Crystals of three elements: longitudinal speed of sound and elastic constant C12

For 10 crystals of three elements we tabulate the longitudinal speed of sound and elastic constant C12. These are computed results, obtained with PET-MAD-S 1.6 using UPET 0.3.1.

\begin{tabular}{lrrr}
\hline
crystal & structure & longitudinal speed of sound (km/s) & C12 (GPa) \\
\hline
VMo2N3 & R32 & 7.511 & 185.65 \\
Zr5SiN8 & R-3m & 7.597 & 147.61 \\
Zn4TeS3 & P3m1 & 4.802 & 47.57 \\
Al5InN6 & P4/mmm & 9.590 & 44.77 \\
GaInBi2 & P3m1 & 2.932 & 27.63 \\
YIn4N5 & R-3m & 6.261 & 113.34 \\
Mg3ZnSe4 & R-3m & 5.018 & 45.71 \\
Hg5TeS4 & I-4m2 & 3.007 & 31.27 \\
YPd2Si2 & I4/mmm & 5.399 & 71.17 \\
YCd2Ge2 & P-3m1 & 4.010 & 37.39 \\
\hline
\end{tabular}

The highest elastic constant C12 in the table belongs to VMo2N3, at 185.65 GPa, and the lowest to GaInBi2, at 27.63 GPa. As a general trend, a crystal with a higher elastic constant C12 tends to have a higher longitudinal speed of sound too. The trend does not hold for YIn4N5 and Al5InN6. Although the elastic constant C12 of YIn4N5 is higher (113.34 GPa against 44.77 GPa), its longitudinal speed of sound of 6.261 km/s is lower than the 9.590 km/s of Al5InN6. Of the crystals in the table, 4 contain nitrogen. Their elastic constant C12 averages 122.84 GPa, against 43.46 GPa for the others.